**Crystals that contain zirconium compared by density, volume per atom and band gap**

For 8 crystals that contain zirconium, the density, volume per atom and band gap below were calculated with LAK in VASP 6.6.1. Only the mean atomic mass is taken from the formula. The calculations do not supply it.

```
crystal            structure  density (g/cm³)  mean atomic mass (u)  volume per atom (Å³)  band gap (eV)
ZrHf5N6                P-6m2           12.429                 88.98                  11.9           0.00
Zr5Bi3As            P6_3/mcm            9.060                128.66                  23.6           0.00
ZrHfB2                P4/mmm            8.208                 72.83                  14.7           0.00
PbZrO3      cubic perovskite            7.804                 69.28                  14.7           2.87
PbZrO3                  P4mm            7.631                 69.28                  15.1           2.74
BaSrZrHfO6              Pmmm            6.676                 59.07                  14.7           4.05
ZrGe2SnO6             P4/mmm            5.417                 45.12                  13.8           1.70
Ca2ZrTiO6              Fm-3m            4.062                 31.52                  12.9           3.10
```

ZrHf5N6 has the highest density in the table, 12.429 g/cm³. Ca2ZrTiO6 has the lowest density, 4.062 g/cm³. Where the mean atomic mass is higher, the density tends to be higher as well. Zr5Bi3As breaks this tendency: its mean atomic mass is higher than that of ZrHf5N6 (128.66 u against 88.98 u), yet its density is lower (9.060 g/cm³ against 12.429 g/cm³). The lower density of Zr5Bi3As comes from the room its atoms take up: volume per atom 23.6 Å³, compared with 11.9 Å³ for ZrHf5N6. This outweighs their greater mass. Those that contain oxygen, 5 in all, average 6.318 g/cm³ in density. The remaining crystals average 9.899 g/cm³. Some of these crystals exist only on paper, and calculations like these do not show which can be made.